The table below gives the work function, density of states near the Fermi level, mean nearest-neighbour distance and surface energy of 11 films with (100) faces, calculated with LDA in the unnamed code.

| crystal | crystal structure | film | work function (eV) | DOS within 0.2 eV of the Fermi level (states/eV per atom) | mean nearest-neighbour distance (Å) | surface energy (J/m²) |
|---|---|---|---|---|---|---|
| TiW(100) | Cmmm | 6.3 Å | 4.06 | 1.68 | 2.59 | 3.15 |
| TaRe(100) | Cmmm | 7.9 Å | 4.32 | 1.06 | 2.62 | 3.91 |
| ThPd2Si2(100) | I4/mmm | 8.4 Å | 4.35 | 0.70 | 2.52 | 1.93 |
| CoGe(100) | C2/m | 16.9 Å | 4.80 | 0.65 | 2.33 | 2.17 |
| TiCoNiSi6(100) | I4mm | 5.4 Å | 4.83 | 0.49 | 2.31 | 1.79 |
| Co3Pd2PtO6(100) | C2/m | 12.7 Å | 5.72 | 0.45 | 1.84 | 2.47 |
| Nb2MoN3(100) | Cmcm | 13.1 Å | 4.15 | 0.45 | 2.11 | 2.89 |
| NiGe(100) | Pnma | 10.5 Å | 4.87 | 0.44 | 2.31 | 2.20 |
| LaPd2As2(100) | I4/mmm | 12.7 Å | 4.08 | 0.39 | 2.60 | 1.30 |
| SrLaCuO4(100) | I4mm | 9.5 Å | 4.39 | 0.35 | 2.07 | 1.33 |
| Si2Pb3C(100) | I-4m2 | 4.1 Å | 4.68 | 0.16 | 2.40 | 0.66 |

Crystals with a higher density of states near the Fermi level tend, on the whole, to have a higher surface energy as well. An exception can be seen in ThPd2Si2(100), whose density of states near the Fermi level (0.70 states/eV per atom) is higher than that of Nb2MoN3(100) (0.45 states/eV per atom), while its surface energy (1.93 J/m²) is lower than that of Nb2MoN3(100) (2.89 J/m²). At 1.68 states/eV per atom, the density of states near the Fermi level of TiW(100) is the highest in the table. That of Si2Pb3C(100), at 0.16 states/eV per atom, is the lowest.